Results for lattice parameter a, density and density of states near the Fermi level of crystals of space group P4/mmm that contain chlorine

For 8 crystals of space group P4/mmm that contain chlorine, the lattice parameter a, density and density of states near the Fermi level were calculated with r2SCAN using VASP, and the values are given below. It should be kept in mind that the mean atomic mass is given by the formula alone.

```
crystal     a (Å)  mean atomic mass (u)  density (g/cm³)  DOS within 0.2 eV of the Fermi level (states/eV per atom)
Cs2InTlCl6   5.54                  79.8            3.962                                                       0.14
Cs2AlTlCl6   5.56                  71.0            3.624                                                       0.08
Rb2GaTlCl6   5.42                  65.8            3.580                                                       0.16
Rb2ScTlCl6   5.49                  63.3            3.163                                                       0.16
Rb2AlTlCl6   5.52                  61.5            3.213                                                       0.07
K2ScTlCl6    5.49                  54.0            2.706                                                       0.15
BaNa2NCl     4.71                  46.6            3.157                                                       0.18
MgCuPCl      3.78                  38.6            3.694                                                       0.65
```

- The density of states near the Fermi level ranges from 0.07 states/eV per atom for Rb2AlTlCl6 to 0.65 states/eV per atom for MgCuPCl.
- A tendency is seen for the lattice parameter a to fall as the density of states near the Fermi level rises: a higher density of states near the Fermi level mostly goes with a smaller lattice parameter a.
- Against the trend, a higher density of states near the Fermi level is found for Cs2InTlCl6 than for Rb2AlTlCl6 (0.14 states/eV per atom and 0.07 states/eV per atom), whereas the lattice parameter a of Cs2InTlCl6 is larger: 5.54 Å, compared with 5.52 Å.